Calculated surface energy and mean nearest-neighbour distance for films with (10-10) faces that contain silicon

Here are 11 films with (10-10) faces that contain silicon together with their surface energy and mean nearest-neighbour distance. These values are calculated, not measured: the method is PET-OMat-S, and the program is UPET 0.3.1.

| crystal | crystal structure | film | surface energy (J/m²) | mean nearest-neighbour distance (Å) |
|---|---|---|---|---|
| TiReSi(10-10) | P-62m | 13.7 Å | 2.651 | 2.50 |
| Ta2V3Si(10-10) | P6_3/mmc | 12.7 Å | 2.595 | 2.55 |
| MnAl2Si(10-10) | P6_3/mmc | 6.9 Å | 1.976 | 2.46 |
| TaSiC2(10-10) | P6_3mc | 5.5 Å | 1.728 | 1.92 |
| NiPdSi(10-10) | P-62m | 21.2 Å | 1.666 | 2.36 |
| CaNi2Si(10-10) | P6_3/mmc | 10.3 Å | 1.613 | 2.45 |
| PdPtSi(10-10) | P-62m | 22.4 Å | 1.503 | 2.44 |
| Co2PtSi6(10-10) | P-3m1 | 13.2 Å | 1.501 | 2.31 |
| ScHfSi(10-10) | P6_3/mmc | 4.0 Å | 1.339 | 2.75 |
| MgSiP2(10-10) | R-3m | 4.1 Å | 0.709 | 2.40 |
| Ba3Al3SiGe2(10-10) | R32 | 8.7 Å | 0.671 | 2.83 |

Plotting mean nearest-neighbour distance against surface energy for this table would show a scatter without a clear trend.